**Band gaps for crystals of four elements**

Set: 7 crystals of four elements. Quantities: band gaps. Source: HSE06@PBE calculations in GPAW 26.7.0. Structures come from an earlier relaxation with PBEsol. The column of mean atomic mass needs no calculation. The formula fixes it.

| crystal | structure | mean atomic mass (u) | band gap (eV) |
|---|---|---|---|
| BaCdPF | P4/nmm | 74.93 | 1.857 |
| ZrSn2PbO6 | Fm-3m | 63.18 | 2.857 |
| Al2Ga2SbAs3 | P-4m2 | 67.49 | 1.403 |
| BaHgCl2F2 | R-3m | 74.47 | 4.517 |
| CaLiAgS2 | I-4m2 | 43.80 | 1.618 |
| BaCaHf2O6 | I-42m | 63.04 | 5.935 |
| Sr2TaGaO6 | P4/mcc | 52.19 | 5.113 |

Sorting by mean atomic mass does not sort the band gap in any clear way.